# Log entry, crystals of space group P-43m that contain oxygen: band gap, electronic permittivity and volume per atom

Below are calculated band gap, electronic permittivity and volume per atom for 6 crystals of space group P-43m that contain oxygen. The method throughout is r2SCAN, and the code is the unnamed code. The mean atomic mass column is taken from the formula, not from any of the runs.

| crystal | band gap (eV) | electronic relative permittivity | mean atomic mass (u) | volume per atom (Å³) |
|---|---|---|---|---|
| Be4Se3O | 2.063 | 5.49 | 36.12 | 14.12 |
| Be4S3O | 2.973 | 4.79 | 18.53 | 12.24 |
| Be4SO3 | 3.345 | 3.65 | 14.51 | 8.59 |
| Hf3TiO8 | 3.909 | 5.07 | 59.28 | 10.72 |
| Hf3SnO8 | 4.705 | 4.73 | 65.18 | 11.05 |
| Hf3GeO8 | 4.896 | 4.58 | 61.34 | 10.65 |

Crystals with a larger volume per atom tend to have a higher electronic permittivity as well, though this is a tendency and not a strict rule. An exception to watch for is Be4S3O. Its volume per atom of 12.24 Å³ is above the 10.72 Å³ of Hf3TiO8, and still its electronic permittivity (4.79) is lower than that of Hf3TiO8 (5.07). The highest electronic permittivity belongs to Be4Se3O, with 5.49, and the lowest electronic permittivity to Be4SO3, with 3.65.